**Effective electron mass and minimum direct gap across crystals that contain cadmium**

Calculations with vdW-DF-cx in SIESTA 5.4.2 gave the effective electron mass and minimum direct gap listed here. The table holds 6 crystals that contain cadmium. Before these calculations, the structures had been relaxed with PBE. The mean atomic mass is not a calculated result. It follows from the formula.

```
crystal           electron mass (mₑ)  minimum direct gap (eV)  mean atomic mass (u)
ZrHfCd2O6 (I4/m)               0.274                    1.174                    59
HfCd2PbO6 (I4/m)               0.166                    0.764                    71
MgZn4CdO6 (Cm)                 0.165                    0.883                    41
ZnCdSn2O6 (R3)                 0.153                    1.101                    51
HfTiCd2O6 (I4/m)               0.289                    1.431                    55
Zn2CdHgS4 (P3m1)               0.103                    0.720                    72
```

The minimum direct gap ranges from 0.720 eV for Zn2CdHgS4 to 1.431 eV for HfTiCd2O6. As a rule, a larger minimum direct gap comes with a larger effective electron mass. The rule is not strict. Compare ZnCdSn2O6 with HfCd2PbO6. ZnCdSn2O6 has the larger minimum direct gap: 1.101 eV against 0.764 eV. Its effective electron mass is smaller, though: 0.153 mₑ against 0.166 mₑ.